## Computed values of maximum shift of a host atom, maximum gap near the Fermi level and outward shift of the neighbours for point defects in crystals that contain cadmium

The maximum shift of a host atom, maximum gap near the Fermi level and outward shift of the neighbours of 9 point defects in crystals that contain cadmium were obtained from r2SCAN calculations run in the unnamed plane-wave code, and the results are tabulated here.

| crystal | crystal structure | defect | max. shift of a host atom (Å) | max. gap near the Fermi level (eV) | mean outward shift of neighbours (Å) |
|---|---|---|---|---|---|
| Zn3CdO4 | P3m1 | O vacancy (site 2 of 4), cell of 31 atoms | 0.3 | 0.46 | −0.139 |
| Cd6TeSe5 | P3m1 | Se vacancy (site 2 of 5), cell of 35 atoms | 1.0 | 0.49 | −0.438 |
| Cd4HgTe4Se | Imm2 | Hg-on-Cd antisite (next to 4 Te), cell of 30 atoms | 0.0 | 0.52 | 0.008 |
| ZnCdTeSe | Cm | Se vacancy (next to 3 Cd and 1 Zn), cell of 23 atoms | 0.9 | 0.61 | −0.213 |
| Zn2Cd2HgS5 | R3m | S vacancy (next to 3 Cd and 1 Zn), cell of 29 atoms | 0.5 | 1.18 | −0.320 |
| ZnCd3Te2S2 | Cmm2 | Cd-on-Te antisite, cell of 32 atoms | 0.8 | 1.22 | −0.157 |
| Zn2CdTe3 | P3m1 | Cd-on-Zn antisite (site 1 of 2), cell of 24 atoms | 0.2 | 1.37 | 0.130 |
| Cd3SeS2 | P3m1 | S vacancy (site 1 of 2), cell of 53 atoms | 0.8 | 1.50 | −0.304 |
| Mg2Cd3Se4S | Imm2 | Cd vacancy (next to 1 S and 3 Se), cell of 29 atoms | 0.1 | 1.68 | −0.069 |

Where the maximum shift of a host atom was larger, the outward shift of the neighbours was usually smaller. The tendency did not hold for the Se vacancy in ZnCdTeSe and the S vacancy in Zn2Cd2HgS5. The Se vacancy in ZnCdTeSe had a maximum shift of a host atom of 0.9 Å and an outward shift of the neighbours of −0.213 Å, while the S vacancy in Zn2Cd2HgS5 had 0.5 Å and −0.320 Å, so the larger maximum shift of a host atom came with the larger outward shift of the neighbours. The maximum shift of a host atom ranged from 0.0 Å for the Hg-on-Cd antisite in Cd4HgTe4Se to 1.0 Å for the Se vacancy in Cd6TeSe5.